### Calculated lattice parameter a, density and formation energy of crystals of space group P4/mmm that contain sulfur

Using SevenNet with SevenNet-l3i5, we calculated the lattice parameter a, density and formation energy of 7 crystals of space group P4/mmm that contain sulfur. Here are the numbers.

\begin{tabular}{lrrr}
\hline
crystal & a (Å) & density (g/cm³) & formation energy (eV/atom) \\
\hline
Ti2InS4I & 4.675 & 3.583 & -0.82 \\
BaSrTi2S6 & 4.819 & 3.814 & -1.58 \\
RbLaTi2S6 & 4.817 & 3.836 & -1.43 \\
RbLaZr2S6 & 5.008 & 3.954 & -1.57 \\
LaYGa2S6 & 4.695 & 4.439 & -0.92 \\
RbLaHf2S6 & 4.965 & 5.256 & -1.62 \\
NaBiS2 & 4.097 & 5.273 & -0.65 \\
\hline
\end{tabular}

Crystals with a larger lattice parameter a tend to have a lower formation energy, though not in every case. For RbLaZr2S6 against BaSrTi2S6 it works the other way: the larger lattice parameter a belongs to RbLaZr2S6 (5.008 Å against 4.819 Å), but the formation energy of RbLaZr2S6 is higher (-1.57 eV/atom against -1.58 eV/atom). If we take only the 3 crystals that contain rubidium, the mean lattice parameter a is 4.930 Å. For the rest it is 4.572 Å.